Comparing maximum zone-centre phonon frequency without LO shift and bulk modulus across crystals that contain oxygen

Below are 14 crystals that contain oxygen. Their maximum zone-centre phonon frequency without LO shift and bulk modulus come from calculations with PBE+D3(BJ), run in VASP 6.6.1.

| crystal | structure | max. phonon at Γ, no LO shift (cm⁻¹) | bulk modulus (GPa) |
|---|---|---|---|
| CdSnO2 | I4mm | 502 | 80 |
| ZnSn5O6 | Pmm2 | 534 | 37 |
| MgSnO2 | I4mm | 570 | 68 |
| MgSn5O6 | Pmm2 | 604 | 37 |
| AlInO3 | R3m | 644 | 190 |
| AgIO4 | I-42m | 761 | 36 |
| Ge2CO2 | I-4m2 | 775 | 65 |
| ZnAl2SnO6 | P-3m1 | 851 | 90 |
| V2O5 | Pmmn | 1036 | 66 |
| Zn2SO4 | P2/c | 1105 | 52 |
| CuAuO4F2 | C2 | 1141 | 32 |
| MgCdH4O4 | C2/m | 3728 | 53 |
| CaMgH4O4 | C2/m | 3738 | 48 |
| AlHO2 | Pmmn | 3752 | 86 |

The bulk modulus and the maximum zone-centre phonon frequency without LO shift show no clear relation in this table. Averaged over the 3 crystals that contain aluminium, the bulk modulus is 122 GPa. Averaged over all other crystals, it is 52 GPa. Of all the crystals here, AlInO3 has the highest bulk modulus, with 190 GPa. The lowest bulk modulus is found for CuAuO4F2, with 32 GPa.